**Computed values: minimum direct gaps of crystals that contain barium**

This table holds calculated minimum direct gaps for 9 crystals that contain barium. The method was LDA, run in ABINIT 10.8.3. The calculations used structures already relaxed with a different method, r2SCAN. The mean atomic mass is not a calculated result. It follows directly from the formula.

```
crystal     structure  minimum direct gap (eV)  mean atomic mass (u)
BaTiO3           P4mm                      2.3                 46.64
Ba2SrTi3O9       Cmmm                      1.9                 43.32
BaCaTi2O6        P4mm                      2.3                 36.91
BaSnO3            R-3                      3.0                 60.81
BaO2           I4/mmm                      2.1                 56.44
Ba3Zr2TiO9     P4/mmm                      2.0                 52.42
Ba2TiSnO6        Amm2                      2.5                 53.72
Ba2SrHf3O9     P4/mmm                      3.8                 69.45
BaSrHf2O6      P4/mmm                      3.8                 67.79
```

Compare the minimum direct gap with the mean atomic mass. In most cases the crystal whose minimum direct gap is larger also has the higher mean atomic mass. Compare BaCaTi2O6 and Ba3Zr2TiO9. BaCaTi2O6 has the larger minimum direct gap, 2.3 eV against 2.0 eV. But its mean atomic mass, 36.91 u, is lower than the 52.42 u of Ba3Zr2TiO9. The mean minimum direct gap is 2.2 eV for the 5 crystals that contain titanium, and 3.2 eV for the rest.